The table lists the band gaps of 6 crystals that contain silicon, which we calculate with revPBE in GPAW. Before these calculations, we relax the crystal structures with PBE. Unlike the other columns, the mean atomic mass depends only on the formula.

\begin{tabular}{lrrr}
\hline
crystal & structure & mean atomic mass (u) & band gap (eV) \\
\hline
SiC7 & P-43m & 14.0 & 2.737 \\
SiO2 & P3\_121 & 20.0 & 5.902 \\
TiSi2GeN4O2 & P1 & 26.5 & 2.465 \\
Co3NiSi8 & Cmmm & 38.3 & 0.000 \\
Ti2TaVSi4 & Pmm2 & 55.0 & 0.000 \\
CoNi2PtSi4 & P2\_1/m & 60.5 & 0.000 \\
\hline
\end{tabular}

Crystals with a larger band gap mostly have a lower mean atomic mass. One exception involves SiO2 and SiC7. The band gap of SiO2 is larger (5.902 eV against 2.737 eV), but its mean atomic mass is higher (20.0 u against 14.0 u). As is usual for revPBE, the calculated band gaps tend to fall below measured values.